**Point defects in crystals that contain gallium: maximum shift of a host atom, outward shift of the neighbours and defect formation energy**

We calculated the maximum shift of a host atom, outward shift of the neighbours and defect formation energy of 11 point defects in crystals that contain gallium. The method was SevenNet-l3i5, and the program was SevenNet.

| crystal | crystal structure | defect | max. shift of a host atom (Å) | mean outward shift of neighbours (Å) | defect formation energy (eV) |
|---|---|---|---|---|---|
| Al2GaIn3Sb6 | P-4m2 | Sb vacancy (site 3 of 3), cell of 23 atoms | 1.053 | -0.2 | 2.23 |
| AlGaSbP | R3m | Sb vacancy, cell of 27 atoms | 0.682 | -0.4 | 1.73 |
| LuGaO3 | C2/m | O vacancy (site 2 of 3), cell of 29 atoms | 0.435 | -0.4 | 5.53 |
| AlGa3In2Sb6 | Cm | In vacancy (site 2 of 2), cell of 23 atoms | 0.401 | -0.3 | 1.10 |
| AlGaO3 | Cm | O vacancy (site 3 of 6), cell of 29 atoms | 0.263 | -0.1 | 3.87 |
| GaAlAs2 | Cm | Al vacancy (site 2 of 3), cell of 23 atoms | 0.259 | -0.2 | 2.49 |
| AlGa4As5 | R3m | Ga vacancy (site 4 of 4), cell of 39 atoms | 0.257 | -0.3 | 2.14 |
| AlGaIn2O6 | R3 | Ga vacancy, cell of 39 atoms | 0.229 | 0.1 | 8.20 |
| CeGaNi2As | I4mm | Ce vacancy, cell of 24 atoms | 0.084 | 0.0 | 3.20 |
| Ga2AsP | R3m | Ga-on-P antisite, cell of 28 atoms | 0.048 | 0.0 | 1.46 |
| MnGaCo2 | Heusler | Mn vacancy, cell of 31 atoms | 0.020 | 0.0 | 2.16 |

The maximum shift of a host atom of the Sb vacancy in Al2GaIn3Sb6 is the largest in this set, at 1.053 Å. At the other end, the Mn vacancy in MnGaCo2 has a maximum shift of a host atom of 0.020 Å. Crystals with a larger maximum shift of a host atom tend to have a smaller outward shift of the neighbours. The trend is not strict. An example against the trend is the Sb vacancy in Al2GaIn3Sb6. Its maximum shift of a host atom of 1.053 Å exceeds the 0.435 Å of the O vacancy in LuGaO3. Its outward shift of the neighbours of -0.2 Å is nonetheless larger than that of the O vacancy in LuGaO3, which is -0.4 Å. 3 crystals in the table contain antimony. Their mean maximum shift of a host atom is 0.712 Å. The remaining crystals average 0.199 Å.

Defect energies are given for neutral defects. The reference for exchanged atoms is the pure elements.